For a first look at films that contain manganese, the table shows the maximum atomic spin moment, work function and density of states near the Fermi level of 7 of them, as calculated with LDA in GPAW. Before these calculations, the crystal structures had been relaxed with a different method, PBE.

| crystal | crystal structure | film | max. spin moment of an atom (μB) | work function (eV) | DOS within 0.2 eV of the Fermi level (states/eV per atom) |
|---|---|---|---|---|---|
| LaMn2Ge2(101) | I4/mmm | 11.4 Å | 2.85 | 4.70 | 0.8 |
| TiMnSb2(11-20) | P-3m1 | 8.0 Å | 3.53 | 4.65 | 0.8 |
| Mn3CoB4(001) | – | 8 Å, Co at the surface | 1.56 | 5.33 | 0.8 |
| MnB(001) | – | 8 Å, Mn at the surface | 2.17 | 5.08 | 0.7 |
| MnTe2(001) | Pa-3 | 12.8 Å | 3.49 | 4.91 | 0.6 |
| ScMnAu4(010) | C2/m | 3.6 Å | 4.05 | 4.56 | 0.5 |
| V3Mn2O10(001) | – | 7 Å, Mn at the surface | 3.48 | 5.07 | 0.3 |

There is a tendency here: a larger maximum atomic spin moment usually goes along with a smaller work function. Here is one case that does not fit: the maximum atomic spin moment is 3.49 μB for MnTe2(001) and 2.85 μB for LaMn2Ge2(101), while the work function is 4.91 eV for MnTe2(001) and 4.70 eV for LaMn2Ge2(101), so MnTe2(001) has the larger work function of the two. Of all the crystals in the table, ScMnAu4(010) has the largest maximum atomic spin moment, 4.05 μB, and Mn3CoB4(001) has the smallest, 1.56 μB.